Here we summarize PBE0 calculations in PySCF of the minimum direct gaps for 9 crystals with the wurtzite structure. Before these calculations, all structures had been relaxed with r2SCAN. Note that the mean atomic mass comes from the formula alone, not from the calculations.

| crystal | mean atomic mass (u) | minimum direct gap (eV) |
|---|---|---|
| InAs | 94.87 | 0.8 |
| SiSn | 73.40 | 1.5 |
| InN | 64.41 | 1.2 |
| SiGe | 50.36 | 1.8 |
| CuCl | 49.50 | 2.5 |
| BAs | 42.87 | 3.8 |
| BP | 20.89 | 4.4 |
| AlN | 20.49 | 6.5 |
| BN | 12.41 | 10.7 |

In this table, BN has the largest minimum direct gap, at 10.7 eV, and InAs the smallest, at 0.8 eV. Crystals with a higher mean atomic mass mostly have a smaller minimum direct gap, though the trend is not strict.

One exception is SiSn, with a mean atomic mass of 73.40 u and a minimum direct gap of 1.5 eV, compared with InN, with a mean atomic mass of 64.41 u and a minimum direct gap of 1.2 eV. Its mean atomic mass is higher, but its minimum direct gap is larger. Along BN 10.7 eV, BP 4.4 eV, BAs 3.8 eV, where one element moves down its group and the rest stays the same, the minimum direct gap goes down at every step.